Maximum shift of a host atom and defect formation energy for point defects in crystals that contain selenium

This table collects 18 point defects in crystals that contain selenium together with their maximum shift of a host atom and defect formation energy. The values come from calculations with PET-OMat-S+D3(BJ), run in UPET.

| crystal | crystal structure | defect | max. shift of a host atom (Å) | defect formation energy (eV) |
|---|---|---|---|---|
| MoSe2 | P6_3/mmc | Mo interstitial, cell of 25 atoms | 1.01 | 4.3 |
| ZnCd3Se2S2 | P3m1 | S vacancy (next to 1 Cd and 3 Zn), cell of 31 atoms | 0.95 | 3.0 |
| CdHgTeSe | P3m1 | Hg-on-Se antisite, cell of 36 atoms | 0.62 | 2.5 |
| GaInAg2Se4 | I-4 | Ga vacancy, cell of 31 atoms | 0.41 | 3.2 |
| Ga4TeSe2S | P3m1 | Ga-on-Te antisite, cell of 32 atoms | 0.37 | 1.8 |
| GaIn3TeSe3 | P3m1 | Se vacancy (site 3 of 3), cell of 31 atoms | 0.33 | 2.4 |
| InSe | P-6m2 | In-on-Se antisite (site 1 of 2), −2% biaxial strain in the (0001) plane, cell of 32 atoms | 0.19 | 1.5 |
| Bi2Sb4Te7Se2 | Cm | Sb vacancy (site 3 of 4), cell of 29 atoms | 0.17 | 1.6 |
| WMoSe4 | P-6m2 | Se-on-W antisite, cell of 24 atoms | 0.17 | 4.2 |
| Mg2SeS | P-4m2 | S-on-Se antisite, cell of 32 atoms | 0.09 | −0.6 |
| Bi3SbTe4SeS | – | Sb-on-Bi antisite (next to 1 Se and 5 Te), sheet, cell of 20 atoms | 0.08 | 0.2 |
| Se5S | C2 | Se-on-S antisite, cell of 36 atoms | 0.07 | 0.0 |
| Hf3Se5S | P3m1 | S vacancy, cell of 35 atoms | 0.06 | 4.2 |
| WMoTeSe3 | P3m1 | Se vacancy (site 2 of 3), cell of 23 atoms | 0.05 | 3.6 |
| W3MoSe3S5 | Cm | S vacancy (site 3 of 5), cell of 23 atoms | 0.05 | 3.6 |
| Ga2In2TeSe3 | P3m1 | Se-on-Te antisite, cell of 32 atoms | 0.04 | −0.7 |
| MoSeS | P-6m2 | Mo vacancy (next to 6 S), cell of 23 atoms | 0.04 | 6.5 |
| GaIn3Se3S | P3m1 | S-on-Se antisite (site 3 of 3), cell of 32 atoms | 0.03 | −0.3 |

In this table, the defect formation energy and the maximum shift of a host atom are not related in any clear way. The highest defect formation energy belongs to the Mo vacancy in MoSeS (6.5 eV), and the lowest to the Se-on-Te antisite in Ga2In2TeSe3 (−0.7 eV).

We treat every defect as neutral, with energies given for atoms exchanged with the pure elements.